# Table of surface energy, mean nearest-neighbour distance and work function for films with (10-10) faces

The following table summarises surface energy, mean nearest-neighbour distance and work function for 7 films with (10-10) faces. The values were computed in VASP at the PBEsol level.

<table>
<tr><th>crystal</th><th>crystal structure</th><th>film</th><th>surface energy (J/m²)</th><th>mean nearest-neighbour distance (Å)</th><th>work function (eV)</th></tr>
<tr><td>TiMoN2(10-10)</td><td>P-3m1</td><td>7.4 Å</td><td>2.3</td><td>2.07</td><td>4.307</td></tr>
<tr><td>HfNi2Sb(10-10)</td><td>P6_3/mmc</td><td>3.6 Å</td><td>2.4</td><td>2.43</td><td>3.835</td></tr>
<tr><td>ZrAlNi(10-10)</td><td>P-62m</td><td>11.8 Å</td><td>2.3</td><td>2.53</td><td>3.754</td></tr>
<tr><td>CuAuSb2(10-10)</td><td>P-3m1</td><td>7.4 Å</td><td>0.5</td><td>2.62</td><td>4.285</td></tr>
<tr><td>AuPt(10-10)</td><td>R-3m</td><td>6.5 Å</td><td>1.6</td><td>2.72</td><td>5.630</td></tr>
<tr><td>PtBi(10-10)</td><td>NiAs type</td><td>15.1 Å</td><td>0.7</td><td>2.78</td><td>4.147</td></tr>
<tr><td>Mg2Pb(10-10)</td><td>CdI2 type</td><td>14.7 Å</td><td>0.6</td><td>3.08</td><td>3.752</td></tr>
</table>

On the whole, the surface energy is lower where the mean nearest-neighbour distance is larger, although the tendency is not strict. The tendency does not hold for PtBi(10-10) compared with CuAuSb2(10-10). With mean nearest-neighbour distance values of 2.78 Å and 2.62 Å, their surface energies are 0.7 J/m² and 0.5 J/m², so the surface energy of PtBi(10-10) is higher.